For 9 crystals of three elements, the minimum optical phonon frequency and basal-plane Drude plasma energy were calculated with PBEsol using the unnamed plane-wave code, and the results are given in the table.

```
crystal           min. optical phonon at Γ (cm⁻¹)  basal-plane Drude plasma energy (eV)
Cu2PdSn (P-6m2)                              82.5                                   7.4
NbMoSi (P3m1)                               111.5                                   6.1
TiVB2 (P4/mmm)                              240.2                                   5.9
Ta2AlC (R3m)                                137.8                                   5.9
NiCuRu2 (P3m1)                              104.4                                   5.8
BaGa3Cu (I4mm)                               81.6                                   5.8
In2CuRh (P4/mmm)                            102.9                                   5.3
WMoGe (I-4m2)                              -111.5                                   4.6
HfTaC (R3m)                                 134.1                                   4.4
```

The minimum optical phonon frequency is highest for TiVB2 (240.2 cm⁻¹) and lowest for WMoGe (-111.5 cm⁻¹). No clear relation between minimum optical phonon frequency and basal-plane Drude plasma energy is apparent in this table. The crystals Cu2PdSn and BaGa3Cu have nearly the same minimum optical phonon frequency (82.5 cm⁻¹ and 81.6 cm⁻¹) but clearly different basal-plane Drude plasma energies (7.4 eV and 5.8 eV).

Imaginary frequencies are given as negative values in the table. Their presence shows that the structure is unstable in this form.